For 9 films with (110) faces, the electron affinity and ionisation energy were calculated with LDA using VASP 6.6.1. The results are given in the table below. These calculations were performed on structures previously relaxed with PBEsol.

| crystal | crystal structure | film | electron affinity (eV) | ionisation energy (eV) |
|---|---|---|---|---|
| SiGeO4(110) | I4_1md | 4.3 Å | 5.9 | 8.99 |
| GeSnO4(110) | I4_1md | 4.6 Å | 6.5 | 8.50 |
| Si3SeO5(110) | – | 11 Å, Se at the surface | 4.3 | 6.64 |
| Hg2TeSe(110) | Pmc2_1 | 3.9 Å | 4.5 | 5.36 |
| SnC(110) | zinc blende | 7.1 Å, H-capped | 2.6 | 4.74 |
| In3SbAs2(110) | – | 13 Å, Sb at the surface | 4.4 | 4.67 |
| Sc2InN3(110) | I4/mmm | 6.8 Å | 3.1 | 4.40 |
| ScInN2(110) | P4/mmm | 4.6 Å | 4.1 | 4.16 |
| CaH2(110) | fluorite | 17.1 Å | 2.8 | 2.82 |

When the crystals were compared pairwise, the one with the higher ionisation energy usually also had the larger electron affinity. An exception was SnC(110), whose ionisation energy of 4.74 eV exceeded the 4.16 eV of ScInN2(110), while its electron affinity of 2.6 eV was smaller than the 4.1 eV of ScInN2(110).